Results for crystals that contain indium: bulk modulus, Young's modulus, mean nearest-neighbour distance and formation energy

The table lists bulk modulus, Young's modulus, mean nearest-neighbour distance and formation energy for 10 crystals that contain indium. All values were calculated with PET-MAD-S 1.6 in UPET.

| crystal | structure | bulk modulus (GPa) | Young's modulus (GPa) | mean nearest-neighbour distance (Å) | formation energy (eV/atom) |
|---|---|---|---|---|---|
| ScAl2InN4 | P1 | 163.84 | 203.7 | 1.941 | −1.2743 |
| GaIn5BiP5 | Pmm2 | 60.60 | 67.8 | 2.548 | −0.2973 |
| Nb6InPb | Pm-3 | 139.63 | 138.0 | 2.717 | −0.0262 |
| Sc2Al3InN6 | C2/m | 219.06 | 397.2 | 2.146 | −1.2566 |
| GaIn5Sb3As3 | Pm | 49.52 | 61.0 | 2.651 | −0.2777 |
| Al2GaIn3N6 | Cm | 169.99 | 219.6 | 1.966 | −0.6952 |
| Ga4InAs3P2 | R3m | 65.50 | 97.8 | 2.419 | −0.4346 |
| Ti4InGeC2 | P-6m2 | 129.18 | 227.2 | 2.310 | −0.8718 |
| AlIn2As2N | P3m1 | 75.35 | 89.3 | 2.270 | −0.3166 |
| Al2GaIn3As4P2 | P1 | 63.95 | 88.1 | 2.457 | −0.4707 |

- Where the formation energy is higher, the mean nearest-neighbour distance is mostly larger as well.
- Not every pair fits. For AlIn2As2N the formation energy is −0.3166 eV/atom, for Al2GaIn3As4P2 it is −0.4707 eV/atom, so AlIn2As2N has the higher formation energy. Its mean nearest-neighbour distance, 2.270 Å, is still smaller than that of Al2GaIn3As4P2, 2.457 Å.
- Averaged over the 4 crystals that contain nitrogen, the formation energy is −0.8857 eV/atom. For the others it is −0.3964 eV/atom.
- Nb6InPb has the highest formation energy in the table, −0.0262 eV/atom. ScAl2InN4 has the lowest formation energy, −1.2743 eV/atom.